Using VASP 6.6.1 at the PBEsol+U level, we obtain the band gaps of 12 crystals of space group P4/mmm that contain oxygen, listed in the table. The structures come from a prior relaxation with PBE. We take the mean atomic mass directly from the formula, not from the calculations.

| crystal | band gap (eV) | mean atomic mass (u) |
|---|---|---|
| HfTiPb2O6 | 2.03 | 73.68 |
| Ru2SnPbO6 | 0.00 | 62.40 |
| Ba2HfTiO6 | 2.06 | 59.70 |
| Ba2TiSnO6 | 1.65 | 53.72 |
| Sc2SnPbO6 | 0.00 | 51.18 |
| W2MoO9 | 0.23 | 50.64 |
| Sr2HfTiO6 | 2.09 | 49.76 |
| SrCaSn2O6 | 1.08 | 46.11 |
| Sr2TiSnO6 | 2.21 | 43.78 |
| MoTe2O9 | 0.00 | 41.26 |
| Ca2TiSnO6 | 2.12 | 34.27 |
| SrCaAl2O6 | 0.00 | 27.77 |

Going down the group in the series Ca2TiSnO6 2.12 eV, Sr2TiSnO6 2.21 eV, Ba2TiSnO6 1.65 eV, we see no steady trend in the band gap. Comparing the band gap with the mean atomic mass, we see no consistent pattern.